### Results for crystals that contain antimony: formation energy, density and volume per atom

Listed below are 11 crystals that contain antimony together with their formation energy, density and volume per atom. Each value is the result of an LDA calculation performed in SIESTA. The densities obtained here are likely slightly too high, since LDA usually gives volumes slightly smaller than measured.

```
crystal,structure,formation energy (eV/atom),density (g/cm³),volume per atom (Å³)
Bi3Sb5,R3m,0.01,8.2,31.353
Zn2SnPbSb2As2,C2,0.05,6.3,28.047
Ga2In2SbAsP2,Pm,-0.21,5.2,24.935
TaSbSe4,Cm,-0.39,7.2,23.727
Ga5SbAs4,R3m,-0.27,5.4,23.667
Al3Ga3SbAs3P2,Cm,-0.38,4.3,22.559
OsSb2,Pnnm,0.09,11.3,21.330
BSbAs2,P-3m1,0.27,6.2,18.918
MgZrNi2Sb2,R3m,-0.57,7.4,17.837
V3BiSb,R-3m,0.03,9.2,17.400
Sb3O7F,Cmmm,-1.49,6.1,12.361
```

Of the crystals in the table, Bi3Sb5 has the largest volume per atom at 31.353 Å³, and Sb3O7F the smallest at 12.361 Å³. No clear relation between the formation energy and the volume per atom can be seen in this table.